For 10 crystals that contain yttrium, the maximum zone-centre phonon frequency without LO shift, mean nearest-neighbour distance, density and minimum optical phonon frequency were calculated with MACE-MPA-0 using MACE, and the results are collected in the following table.

```
crystal	structure	max. phonon at Γ, no LO shift (cm⁻¹)	mean nearest-neighbour distance (Å)	density (g/cm³)	min. optical phonon at Γ (cm⁻¹)
LuYAl2O6	P4/mmm	807	1.9901	6.870	-94
Y2Ta2O9	C2/m	906	1.9934	6.194	-433
YAl3InN5	Imm2	670	2.1025	5.477	-234
YInGeSe4	I-4m2	179	2.8206	5.417	-87
Y2TaNO8	Cm	1582	1.8478	5.391	-302
LaYSe3	P3m1	186	2.9258	5.338	57
Y2ZrO5	Pnma	742	2.1456	4.891	67
YSc8InN10	P-1	623	2.2330	4.886	136
Y4P2Te3	P-6m2	209	2.9832	4.792	-67
Y2SiGeO7	Pm	948	1.7871	4.262	90
```

The values of density span the interval between Y2SiGeO7, at 4.262 g/cm³, and LuYAl2O6, at 6.870 g/cm³. Crystals with a higher density tend to have a lower minimum optical phonon frequency, although the relation is not strict. A case that does not fit is that of LuYAl2O6 and Y2TaNO8. The density is 6.870 g/cm³ for LuYAl2O6 and 5.391 g/cm³ for Y2TaNO8, and the minimum optical phonon frequency is -94 cm⁻¹ and -302 cm⁻¹, so the crystal with the higher density here has the higher minimum optical phonon frequency. Y2ZrO5 also departs from the tendency. Its density of 4.891 g/cm³ is higher than the 4.792 g/cm³ of Y4P2Te3, yet its minimum optical phonon frequency, 67 cm⁻¹, is higher than that of Y4P2Te3, which is -67 cm⁻¹. Little separates Y2TaNO8 and LaYSe3 in density (5.391 g/cm³ and 5.338 g/cm³), but their minimum optical phonon frequency clearly differs, at -302 cm⁻¹ and 57 cm⁻¹ respectively. By convention, the table gives imaginary phonon frequencies as negative values. When a structure has an imaginary frequency, it is not stable in that form.